This memo covers 10 crystals that contain germanium. Their volume per atom and density of states near the Fermi level come from optB88-vdW calculations run in SIESTA and are given in the table that follows.

| crystal | structure | volume per atom (Å³) | DOS within 0.2 eV of the Fermi level (states/eV per atom) |
|---|---|---|---|
| Ge2Sn3C | P3m1 | 24.6 | 0.3 |
| Pt4SiGe3 | Pm | 16.9 | 0.3 |
| NaAlGe | P4/nmm | 21.7 | 0.1 |
| FeGe | P6/mmm | 14.6 | 0.8 |
| MoGe | P6/mmm | 18.6 | 0.6 |
| NiGe | P6/mmm | 14.8 | 0.7 |
| Co2GeP | P-6m2 | 13.0 | 0.6 |
| Na6ZnGe2 | C2/m | 25.0 | 0.1 |
| LiScZn4Ge4 | P4mm | 18.8 | 0.3 |
| NiPd3Si3Ge | Pm | 15.0 | 0.3 |

The volume per atom spans a range from 13.0 Å³ for Co2GeP up to 25.0 Å³ for Na6ZnGe2. Sorting by volume per atom and by density of states near the Fermi level gives broadly opposite orders, since crystals with a larger volume per atom tend to have a lower density of states near the Fermi level. MoGe and NiPd3Si3Ge go against this tendency. The volume per atom of MoGe (18.6 Å³) is larger than that of NiPd3Si3Ge (15.0 Å³), yet its density of states near the Fermi level (0.6 states/eV per atom) is higher than the density of states near the Fermi level of NiPd3Si3Ge (0.3 states/eV per atom). NiGe and NiPd3Si3Ge have nearly the same volume per atom (14.8 Å³ and 15.0 Å³), but clearly different density of states near the Fermi level: 0.7 states/eV per atom against 0.3 states/eV per atom.